The table lists 11 films that contain gallium with their ionisation energy, electron affinity and band gap. All values come from LDA calculations run in VASP. All structures had already been relaxed with PBE. The values here were calculated on those structures.

| crystal | crystal structure | film | ionisation energy (eV) | electron affinity (eV) | band gap (eV) |
|---|---|---|---|---|---|
| GaAs(10-10) | wurtzite | 10.6 Å | 5.131 | 4.4 | 0.73 |
| GaIn2SbAs2(11-20) | P3m1 | 4.4 Å | 5.237 | 4.0 | 1.21 |
| Al3Ga2SbAs4(11-20) | R3m | 8.3 Å | 5.270 | 4.3 | 0.92 |
| AlGaSbAs(11-20) | P3m1 | 8.5 Å | 5.280 | 4.2 | 1.05 |
| GaAlAs2(11-20) | R3m | 8.1 Å | 5.379 | 4.3 | 1.05 |
| LiGaSe2(11-20) | R3m | 6.1 Å | 6.027 | 4.7 | 1.30 |
| GaN(10-10) | wurtzite | 5.6 Å | 6.038 | 4.3 | 1.73 |
| GaAlN2(11-20) | P3m1 | 9.5 Å | 6.121 | 3.9 | 2.17 |
| AgGaS2(110) | – | 8 Å, S at the surface | 6.186 | 4.7 | 1.53 |
| ScGaO3(001) | C2/m | 11.7 Å | 6.946 | 4.6 | 2.36 |
| AlGaO3(0001) | R-3 | 17.9 Å | 6.952 | 3.5 | 3.50 |

The band gap and the ionisation energy tend to move together. A larger band gap usually comes with a higher ionisation energy. There can be exceptions. GaIn2SbAs2(11-20) and AlGaSbAs(11-20) break the pattern. The band gap of GaIn2SbAs2(11-20) is larger: 1.21 eV against 1.05 eV. But its ionisation energy is lower: 5.237 eV against 5.280 eV. Take the 5 crystals that contain arsenic as one group. Their band gap averages 0.99 eV. Everything else averages 2.10 eV. AlGaO3(0001) has the largest band gap here, 3.50 eV. GaAs(10-10) has the smallest, 0.73 eV.